**Crystals with the Heusler structure that contain platinum, calculated lattice parameter a, elastic constant C11, elastic constant C12 and minimum optical phonon frequency**

For 6 crystals with the Heusler structure that contain platinum, lattice parameter a, elastic constant C11, elastic constant C12 and minimum optical phonon frequency were calculated with PET-OMAD-S using UPET 0.3.1 and are tabulated below.

| crystal | a (Å) | C11 (GPa) | C12 (GPa) | min. optical phonon at Γ (cm⁻¹) |
|---|---|---|---|---|
| YPt2Sn | 6.73 | 143.7 | 124.4 | 35.74 |
| LiIn2Pt | 6.51 | 105.6 | 88.5 | 113.84 |
| LiCd2Pt | 6.44 | 100.7 | 91.4 | 124.19 |
| LiMg2Pt | 6.36 | 95.5 | 59.9 | 157.66 |
| LiGa2Pt | 6.08 | 113.0 | 110.2 | 137.70 |
| LiAl2Pt | 6.04 | 143.5 | 109.7 | 191.53 |

On the whole, the lattice parameter a is smaller where the minimum optical phonon frequency is higher. LiMg2Pt is an exception: its minimum optical phonon frequency is higher than that of LiGa2Pt (157.66 cm⁻¹ against 137.70 cm⁻¹), yet its lattice parameter a is larger (6.36 Å against 6.08 Å).

In the series LiAl2Pt 6.04 Å, LiGa2Pt 6.08 Å, LiIn2Pt 6.51 Å, one element moves down its group and the lattice parameter a rises at each step. The largest lattice parameter a belongs to YPt2Sn, at 6.73 Å. The smallest lattice parameter a belongs to LiAl2Pt, at 6.04 Å.